Transverse speed of sound and mean nearest-neighbour distance in a set of crystals of the Cu3Au type

The table below lists the transverse speed of sound and mean nearest-neighbour distance of 11 crystals of the Cu3Au type, all calculated with PBE in VASP.

```
crystal  transverse speed of sound (km/s)  mean nearest-neighbour distance (Å)
Ni3Ir                                2.87                                2.556
NiIr3                                2.83                                2.693
PdIr3                                2.70                                2.748
Pd3Ru                                2.69                                2.760
MnPd3                                2.36                                2.773
MnPt3                                2.29                                2.776
HfRh3                                2.98                                2.786
PtW3                                 2.49                                2.821
AgPt3                                1.86                                2.826
AlAg3                                1.78                                2.894
Cd3Pd                                1.56                                3.012
```

The largest mean nearest-neighbour distance belongs to Cd3Pd (3.012 Å). The smallest mean nearest-neighbour distance belongs to Ni3Ir (2.556 Å). Crystals with a larger mean nearest-neighbour distance mostly have a lower transverse speed of sound. Not every pair fits. HfRh3 has a mean nearest-neighbour distance of 2.786 Å and PdIr3 one of 2.748 Å, so the mean nearest-neighbour distance of HfRh3 is larger, but the transverse speed of sound of HfRh3 is higher: 2.98 km/s, compared with 2.70 km/s for PdIr3. With mean nearest-neighbour distances of 2.821 Å and 2.826 Å, PtW3 and AgPt3 are nearly alike in this respect, yet the transverse speed of sound of PtW3 is 2.49 km/s and that of AgPt3 is 1.86 km/s.